Below are 10 silicon-doped crystals that contain arsenic with their change in volume per atom, density of states near the Fermi level and distance to the site's neighbours. All values were calculated in the unnamed plane-wave code at the PBEsol level.

| crystal | crystal structure | defect | change in volume (%) | DOS within 0.4 eV of the Fermi level (states/eV per atom) | mean distance to neighbours (Å) |
|---|---|---|---|---|---|
| GaAl3As4 | P-3m1 | Si-doped, cell of 32 atoms | -0.2 | 0.30 | 2.585 |
| In3AsPN | P3m1 | Si-doped, cell of 54 atoms | -0.3 | 0.12 | 2.530 |
| NiAs | Cmc2_1 | Si-doped, cell of 36 atoms | -0.7 | 0.49 | 2.320 |
| In2SbAs | R3m | Si-doped, cell of 28 atoms | -2.0 | 0.14 | 2.566 |
| AlAs | NiAs type | Si-doped, cell of 72 atoms | 0.1 | 0.26 | 2.599 |
| InAs | rock salt | Si-doped, cell of 32 atoms | -0.3 | 0.54 | 2.831 |
| InMo6As | Pm-3 | Si-doped, cell of 32 atoms | -1.5 | 0.53 | 2.715 |
| AlB2AsP2 | Cm | Si-doped, +3% biaxial strain in the (10-10) plane, cell of 24 atoms | 1.0 | 0.19 | 2.069 |
| ZrAs | P6_3/mmc | Si-doped, cell of 32 atoms | -0.1 | 0.33 | 2.615 |
| V3As2Se3 | P-62m | Si-doped, cell of 24 atoms | -0.9 | 0.81 | 2.680 |

In crystals whose distance to the site's neighbours is larger, the density of states near the Fermi level is mostly higher. Compare Si-doped AlAs with Si-doped NiAs: Si-doped AlAs has the larger distance to the site's neighbours (2.599 Å against 2.320 Å) but the lower density of states near the Fermi level (0.26 states/eV per atom against 0.49 states/eV per atom).